**Table of minimum optical phonon frequency, maximum zone-centre phonon frequency without LO shift and volume per atom: crystals of space group C222**

Calculated with SevenNet-0 in SevenNet, the minimum optical phonon frequency, maximum zone-centre phonon frequency without LO shift and volume per atom of 9 crystals of space group C222 are collected in the table below.

| crystal | min. optical phonon at Γ (cm⁻¹) | max. phonon at Γ, no LO shift (cm⁻¹) | volume per atom (Å³) |
|---|---|---|---|
| WMo2Si6 | 83 | 334.66 | 13.6 |
| Ga6P5N | 83 | 340.96 | 19.3 |
| Ta2NbSi6 | 85 | 366.31 | 14.7 |
| Al6P5N | 131 | 440.43 | 18.6 |
| Ti3WO8 | 67 | 672.10 | 12.3 |
| ZrGe2O6 | -89 | 965.85 | 19.9 |
| TiGe2O6 | -67 | 974.39 | 18.1 |
| TiSi2O6 | -28 | 1128.98 | 16.0 |
| TiC2O6 | -157 | 1174.89 | 11.7 |

No clear link between the maximum zone-centre phonon frequency without LO shift and the volume per atom appears in these data.

The table reports imaginary phonon frequencies as negative numbers. Where one appears, the structure is not stable in this form.